Here we turn to 6 point defects in crystals that contain selenium. Their maximum atomic spin moment and gap between filled and empty levels, as listed in the table, come from calculations with PBEsol performed in GPAW.

<table>
<tr><th>crystal</th><th>crystal structure</th><th>defect</th><th>max. spin moment of an atom (μB)</th><th>gap between filled and empty levels (eV)</th></tr>
<tr><td>Ga2SeS2</td><td>I4_1md</td><td>Ga vacancy, cell of 39 atoms</td><td>0.231</td><td>0.3</td></tr>
<tr><td>Na2MgSe2</td><td>Ibam</td><td>As-doped, cell of 30 atoms</td><td>0.248</td><td>0.2</td></tr>
<tr><td>K2Se3</td><td>Cc</td><td>Sb-doped, cell of 30 atoms</td><td>0.191</td><td>0.1</td></tr>
<tr><td>Zn2SeS</td><td>P-4m2</td><td>Zn-on-S antisite, cell of 32 atoms</td><td>0.252</td><td>0.0</td></tr>
<tr><td>VTl3Se4</td><td>I-43m</td><td>6.25% P</td><td>0.127</td><td>0.0</td></tr>
<tr><td>CaCu2SnSe4</td><td>I-4</td><td>Co-doped, cell of 32 atoms</td><td>1.692</td><td>0.0</td></tr>
</table>

No clear relation between maximum atomic spin moment and gap between filled and empty levels emerges from this table. Between As-doped Na2MgSe2 and the Zn-on-S antisite in Zn2SeS, the maximum atomic spin moment hardly differs (0.248 μB compared with 0.252 μB), while the gap between filled and empty levels differs markedly (0.2 eV compared with 0.0 eV).